The following 6 crystals of space group C2 that contain oxygen are listed with their density, maximum atomic spin moment and volume per atom, as calculated in the unnamed code with r2SCAN. Unlike the other values, the mean atomic mass is not computed. It is derived from the formula.

<table>
<tr><th>crystal</th><th>density (g/cm³)</th><th>max. spin moment of an atom (μB)</th><th>volume per atom (Å³)</th><th>mean atomic mass (u)</th></tr>
<tr><td>LiNiP2O7</td><td>3.604</td><td>0.979</td><td>10.04</td><td>22</td></tr>
<tr><td>K4MoCO6</td><td>2.953</td><td>0.874</td><td>16.89</td><td>30</td></tr>
<tr><td>Fe2TeSO8F2</td><td>4.073</td><td>3.974</td><td>12.73</td><td>31</td></tr>
<tr><td>V2MnCdO7</td><td>4.354</td><td>4.045</td><td>13.22</td><td>35</td></tr>
<tr><td>YTiTa2O8</td><td>7.613</td><td>0.764</td><td>11.39</td><td>52</td></tr>
<tr><td>SrCu2Pb3O6</td><td>8.645</td><td>0.449</td><td>14.92</td><td>78</td></tr>
</table>

The table shows a tendency toward a higher mean atomic mass in crystals with a higher density. One exception: LiNiP2O7, with density 3.604 g/cm³, has a mean atomic mass of 22 u, while K4MoCO6, with density 2.953 g/cm³, has 30 u. So LiNiP2O7 has the higher density but its mean atomic mass is lower. The density of K4MoCO6 is below that of LiNiP2O7 while its mean atomic mass is higher. Density is mean atomic mass divided by volume per atom, and the atoms of K4MoCO6 take up more room (16.89 Å³ against 10.04 Å³). Of the crystals listed, SrCu2Pb3O6 has the highest density and K4MoCO6 the lowest.